## Crystals that contain barium: elastic constant C12, shear modulus, longitudinal speed of sound and transverse speed of sound

The elastic constant C12, shear modulus, longitudinal speed of sound and transverse speed of sound listed here for 11 crystals that contain barium are calculated values (MACE-MPA-0, MACE).

```
crystal              structure  C12 (GPa)  shear modulus (GPa)  longitudinal speed of sound (km/s)  transverse speed of sound (km/s)
BaRuO3        cubic perovskite        128                60.94                               5.814                              2.93
Ba2TaIrO6               P4/mmm        107                72.44                               5.399                              2.87
Ba2ZrPbO6                Fm-3m         80                66.71                               5.597                              3.09
Ba2TlRuO6                Fm-3m         76                47.21                               4.834                              2.53
Ba3ZrPb2O9              P4/mmm         62                61.49                               5.169                              2.90
Ba3AlO5                 I4/mcm         55                16.82                               4.077                              1.76
BaLi2MgAs2O8               P-3         54                48.03                               5.819                              3.34
BaSrCa2Sb2O               I4mm         31                27.60                               4.192                              2.47
BaAu2SnO4                P-3m1         30                16.79                               3.158                              1.49
Ba2O3                   I4_1md         23                16.77                               3.811                              1.75
Ba4NaBi3O               I4/mcm         10                14.73                               2.687                              1.56
```

The elastic constant C12 is highest for BaRuO3 (128 GPa) and lowest for Ba4NaBi3O (10 GPa). Sorting by shear modulus roughly sorts by elastic constant C12 as well, with higher elastic constants C12 mostly among crystals of higher shear modulus. The tendency fails for Ba2ZrPbO6 compared with BaRuO3. Its shear modulus is higher (66.71 GPa against 60.94 GPa), but its elastic constant C12 is lower (80 GPa against 128 GPa). With almost equal shear moduli, 60.94 GPa for BaRuO3 and 61.49 GPa for Ba3ZrPb2O9, the two crystals still differ clearly in elastic constant C12: 128 GPa against 62 GPa.